Point defects in crystals that contain nitrogen: gap between filled and empty levels and maximum atomic spin moment

The table below lists the gap between filled and empty levels and maximum atomic spin moment of 10 point defects in crystals that contain nitrogen, all calculated with LDA in the unnamed plane-wave code.

| crystal | crystal structure | defect | gap between filled and empty levels (eV) | max. spin moment of an atom (μB) |
|---|---|---|---|---|
| CaCN2 | R-3m | C vacancy, cell of 51 atoms | 0.9 | 0.316 |
| H4NF | P6_3mc | 12.5% O | 0.3 | 0.466 |
| Si5GeN8 | I-4 | Si vacancy (site 1 of 2), cell of 55 atoms | 0.2 | 0.413 |
| Al2GaInN4 | I-4 | Ga vacancy, cell of 39 atoms | 0.2 | 0.404 |
| Sc2InN3 | P-3m1 | N interstitial, +3% biaxial strain in the (0001) plane, cell of 25 atoms | 0.1 | 0.164 |
| Sc3Al3GaIn4BN12 | P3 | In vacancy (site 3 of 4), cell of 23 atoms | 0.1 | 0.563 |
| Hf3Ti3N4O6 | Amm2 | 16.7% Cl | 0.0 | 0.455 |
| ScAlN2 | P3m1 | Sc interstitial, cell of 37 atoms | 0.0 | 0.143 |
| Y2ScAlN4 | R-3m | C-doped, cell of 32 atoms | 0.0 | 0.348 |
| MgSnN2 | R3m | Sn vacancy, cell of 63 atoms | 0.0 | 1.025 |

Looking down the maximum atomic spin moment column, the largest value belongs to the Sn vacancy in MgSnN2 (1.025 μB) and the smallest to the Sc interstitial in ScAlN2 (0.143 μB). We looked for a connection between the maximum atomic spin moment and the gap between filled and empty levels in these data, but there is no clear one.